We calculated the volume per atom and density of 15 crystals of space group P-1 with PBEsol. The runs were done in VASP 6.6.1. The table below collects the results. The calculations do not produce the mean atomic mass. We obtain it from the formula of each crystal.

| crystal | volume per atom (Å³) | mean atomic mass (u) | density (g/cm³) |
|---|---|---|---|
| BeH2 | 5.84 | 4 | 1.0 |
| BH8C2N | 8.63 | 5 | 0.9 |
| SrSiH6 | 9.52 | 15 | 2.7 |
| ScAl3N4 | 10.61 | 23 | 3.6 |
| K4Mg3ZnF12 | 12.81 | 26 | 3.4 |
| Zn15Ni4 | 13.11 | 64 | 8.1 |
| K8MgZn7F24 | 13.26 | 31 | 3.9 |
| Al2Cu | 14.30 | 39 | 4.5 |
| Al | 16.58 | 27 | 2.7 |
| Ge | 18.43 | 73 | 6.5 |
| BiS2 | 23.67 | 91 | 6.4 |
| TiTe2 | 25.39 | 101 | 6.6 |
| Sn | 26.26 | 119 | 7.5 |
| Tl | 28.66 | 204 | 11.8 |
| Rb | 93.94 | 85 | 1.5 |

Among these crystals, the density is highest for Tl (11.8 g/cm³). It is lowest for BH8C2N (0.9 g/cm³). A higher mean atomic mass usually goes with a higher density in this set.

Rb and ScAl3N4 form an exception. Rb leads in mean atomic mass, with 85 u against 23 u. Its density is lower nonetheless, with 1.5 g/cm³ against 3.6 g/cm³. Of Rb and ScAl3N4, Rb has the heavier atoms, yet it is the less dense of the two. Its atoms take up more room, with a volume per atom of 93.94 Å³ against 10.61 Å³. Density is the mean atomic mass divided by the volume per atom. The larger volume per atom of Rb therefore accounts for the difference. We separate the 3 crystals that contain hydrogen from the rest. Their mean density is 1.5 g/cm³, against 5.5 g/cm³ for the others.